This data set lists the ionisation energy, band gap and electron affinity of 17 films that contain sulfur, all calculated with PBE in VASP 6.6.1. The calculations start from crystal structures that had previously been relaxed with PBEsol.

\begin{tabular}{lrrrrr}
\hline
crystal & crystal structure & film & ionisation energy (eV) & band gap (eV) & electron affinity (eV) \\
\hline
Sc2CS(11-20) & P3m1 & 5.6 Å & 3.5 & 1.0 & 2.47 \\
PbS(001) & rock salt & 8.9 Å & 4.3 & 0.9 & 3.42 \\
GeSn4Te2S3(010) & R3m & 8.3 Å & 4.6 & 0.8 & 3.75 \\
Pb3SeS2(11-20) & P-3m1 & 8.4 Å & 4.6 & 1.2 & 3.34 \\
Pb2SeS(11-20) & R-3m & 8.5 Å & 4.6 & 1.2 & 3.41 \\
Ge3Sn3Te3SeS2(010) & Cm & 12.4 Å & 4.7 & 0.7 & 3.97 \\
Pb3Te2S(100) & I4/mmm & 8.9 Å & 4.7 & 0.7 & 3.95 \\
Sn5Se4S(11-20) & R-3m & 4.2 Å & 4.8 & 1.2 & 3.57 \\
Sc2GeS4(100) & I-4m2 & 5.2 Å & 5.0 & 1.0 & 3.95 \\
InCuSeS(11-20) & P3m1 & 4.0 Å & 5.1 & 1.1 & 3.97 \\
GaCuSeS(010) & Cc & 7.7 Å & 5.2 & 1.3 & 3.98 \\
Be3CdSeS3(11-20) & R3m & 9.0 Å & 5.4 & 1.8 & 3.61 \\
CuBS2(110) & I-42d & 5.3 Å & 5.6 & 1.1 & 4.48 \\
Zn2SeS(11-20) & R3m & 5.8 Å & 5.8 & 2.2 & 3.60 \\
SnSO(001) & P2\_13 & 5.7 Å & 6.0 & 0.6 & 5.41 \\
MgZn4S5(100) & I-4 & 17.1 Å & 6.0 & 1.7 & 4.34 \\
AgGaS2(110) & I-42d & 4.0 Å & 6.3 & 2.5 & 3.79 \\
\hline
\end{tabular}

The electron affinity ranges from 2.47 eV for Sc2CS(11-20) up to 5.41 eV for SnSO(001). Looking at the ionisation energy and the electron affinity side by side, the two tend to increase together: a higher ionisation energy mostly comes with a larger electron affinity. One departure from this trend is Zn2SeS(11-20): its ionisation energy of 5.8 eV is higher than that of Ge3Sn3Te3SeS2(010) (4.7 eV), yet its electron affinity, 3.60 eV, is smaller than the 3.97 eV of Ge3Sn3Te3SeS2(010). Another case of this kind involves AgGaS2(110) and GaCuSeS(010). With 6.3 eV, the ionisation energy of AgGaS2(110) is higher than the 5.2 eV found for GaCuSeS(010), and yet the electron affinity of AgGaS2(110) (3.79 eV) is smaller than that of GaCuSeS(010) (3.98 eV).